Results for crystals of three elements: density of states near the Fermi level and formation energy

The table lists the density of states near the Fermi level and formation energy of 8 crystals of three elements, calculated with PBEsol in VASP.

| crystal | structure | DOS within 0.2 eV of the Fermi level (states/eV per atom) | formation energy (eV/atom) |
|---|---|---|---|
| ZrTiN2 | C2/m | 0.396 | -1.90 |
| Ti2WN3 | Immm | 0.440 | -1.36 |
| HfTiS4 | R-3m | 0.412 | -1.18 |
| TiSiGe | F222 | 0.365 | -0.57 |
| CaGa2H2 | P-3m1 | 0.053 | -0.41 |
| TiHgPd2 | Heusler | 0.855 | -0.41 |
| NaMgPt4 | P-6 | 0.503 | -0.29 |
| In6CuAg | C2/m | 0.369 | 0.06 |

In this set, the density of states near the Fermi level does not follow the formation energy in any clear way. Across the table, TiHgPd2 is at the top end of the density of states near the Fermi level range with 0.855 states/eV per atom, and CaGa2H2 is at the bottom end with 0.053 states/eV per atom. Of the crystals listed, 5 contain titanium. Their mean density of states near the Fermi level is 0.494 states/eV per atom, while the others average 0.308 states/eV per atom.